For 11 crystals that contain arsenic, the table gives the effective hole mass, elastic constant C12, elastic constant C44 and transverse speed of sound as PBE calculations in VASP yield them.

```
crystal	hole mass (mₑ)	C12 (GPa)	C44 (GPa)	transverse speed of sound (km/s)
B3SbAsP (P3m1)	0.252	49.13	101.0	4.766
Ga7As2P5 (R3m)	0.160	40.44	42.7	3.324
Ga3AsP2 (P3m1)	0.147	38.89	42.2	3.283
Ga5As2P3 (R3m)	0.147	39.19	41.4	3.227
AlIn2As2P (I-4m2)	0.089	23.68	41.3	2.629
CaMg2As2 (P-3m1)	0.242	33.07	38.3	3.278
Ga5As4P (R3m)	0.067	35.65	37.8	2.951
Al5SbAs3P (R3m)	0.274	38.96	33.3	3.292
Al4As3P (P3m1)	0.304	47.69	33.0	3.488
AlAsO3 (R3m)	1.422	107.15	23.9	3.135
LiBeAs (P6_3/mmc)	0.373	49.38	17.2	3.319
```

As a rule, the crystals with the larger effective hole mass also show the higher elastic constant C12. CaMg2As2 and Ga5As2P3 run against this trend: CaMg2As2 has the larger effective hole mass (0.242 mₑ against 0.147 mₑ), yet its elastic constant C12 is lower, 33.07 GPa against 39.19 GPa.